Below are the longitudinal speed of sound, elastic constant C44 and elastic constant C12 for 15 crystals of two elements, calculated with revTPSS as implemented in VASP.

```
crystal	structure	longitudinal speed of sound (km/s)	C44 (GPa)	C12 (GPa)
BeNi	CsCl type	7.191	156.10	158.42
AlNi	CsCl type	6.824	135.23	150.33
HfN	rock salt	6.010	116.44	105.67
ScN	rock salt	10.026	166.46	97.97
CuCl	zinc blende	3.844	7.32	53.83
InAs	zinc blende	3.971	33.46	42.91
CuI	zinc blende	3.262	20.28	38.63
Ge3As4	P-43m	4.189	35.34	37.04
Sn3As4	P-43m	3.545	29.81	30.80
Si3Ge	P-4m2	7.287	71.44	30.68
Si3Sn	P-4m2	6.160	54.94	29.05
ScBi	rock salt	3.684	20.23	19.36
RbF	rock salt	3.485	10.17	13.72
PbSe	rock salt	3.323	15.79	11.38
PbTe	rock salt	3.063	13.37	3.84
```

As a rough rule in this table, the longitudinal speed of sound is higher for crystals whose elastic constant C44 is higher, although not every pair follows it. The trend breaks for CuI relative to CuCl, where a higher elastic constant C44 (20.28 GPa rather than 7.32 GPa) comes with a longitudinal speed of sound that is lower, namely 3.262 km/s rather than 3.844 km/s.